For 10 point defects in crystals that contain zinc I give here the change in volume per atom and distance to the site's neighbours. The values come from my own calculations with PET-OMAD-S, run in UPET.

| crystal | crystal structure | defect | change in volume (%) | mean distance to neighbours (Å) |
|---|---|---|---|---|
| Mg3ZnTe2S2 | Cmm2 | Cl-doped, cell of 32 atoms | 2.1 | 2.8808 |
| ZnTe | I-4m2 | 25% I, −1.2% biaxial strain in the (001) plane | 4.4 | 2.8236 |
| Li2ZnPd4Sn | R-3m | Ag-doped, cell of 32 atoms | 1.2 | 2.7170 |
| ZnS | zinc blende | I-doped, cell of 32 atoms | 3.1 | 2.7139 |
| ZnCdSeS | P3m1 | Sb-doped, −1.5% biaxial strain in the (0001) plane, cell of 36 atoms | 1.1 | 2.6503 |
| ZnSnAs2 | I-42d | 6.25% S | -0.3 | 2.5351 |
| Cu2ZnSnS4 | I-42m | Lu-doped, cell of 32 atoms | 0.4 | 2.5033 |
| Zn2CdHgS4 | P3m1 | 6.25% As, +2.4% biaxial strain in the (0001) plane | 0.5 | 2.4362 |
| Zn2Cd2SeS3 | Cm | Ga-doped, cell of 32 atoms | -1.0 | 2.3260 |
| ZnO | zinc blende | Ga-doped, cell of 32 atoms | 0.6 | 1.8857 |

I find the largest change in volume per atom for ZnTe with 25% I and the smallest for Ga-doped Zn2Cd2SeS3, at 4.4 % and -1.0 % respectively. A larger distance to the site's neighbours mostly goes with a larger change in volume per atom in this table.

The tendency does not hold for ZnSnAs2 with 6.25% S and Ga-doped ZnO: with 2.5351 Å the distance to the site's neighbours of ZnSnAs2 with 6.25% S is larger than the 1.8857 Å of Ga-doped ZnO, while the change in volume per atom of ZnSnAs2 with 6.25% S, -0.3 %, is smaller than that of Ga-doped ZnO, 0.6 %. The 3 crystals that contain cadmium have a mean change in volume per atom of 0.2 %. The others average 1.6 %.